### Calculated band gaps for crystals that contain gallium

For 10 crystals that contain gallium we calculated the band gaps with HSE06 in VASP 6.6.1, and the table collects the results. Before any of this, the structures had already been relaxed with PBEsol. We didn't compute the mean atomic mass. It is set by the formula of each crystal. One caution: from calculations like these we cannot tell whether all of these crystals can be made, and some of them exist only on paper.

| crystal | structure | mean atomic mass (u) | band gap (eV) |
|---|---|---|---|
| Al2GaInSb4 | R3m | 90.7 | 0.8 |
| GaGePbH | P3m1 | 87.6 | 0.0 |
| MgTiGaIr | F-43m | 83.5 | 1.7 |
| Al2GaInSb2As2 | Fmm2 | 79.0 | 1.0 |
| Ga3InAs3P | Amm2 | 72.5 | 1.0 |
| GaIn3P4 | Amm2 | 67.3 | 1.5 |
| GaBiO3 | P6_3/mmc | 65.3 | 2.5 |
| Sc2GaInN4 | Pmm2 | 41.3 | 2.8 |
| ScGaN2 | R3m | 35.7 | 3.3 |
| AlGaO3 | R3m | 28.9 | 4.8 |

Of all the crystals here, AlGaO3 has the largest band gap, at 4.8 eV, and GaGePbH has the smallest, at 0.0 eV. As a rough pattern, crystals with a higher mean atomic mass tend to have a smaller band gap, though not every pair follows it. One pair that breaks the pattern is MgTiGaIr and Ga3InAs3P. The mean atomic mass of MgTiGaIr is 83.5 u and that of Ga3InAs3P is 72.5 u, yet the band gap of MgTiGaIr, 1.7 eV, is larger than the 1.0 eV of Ga3InAs3P.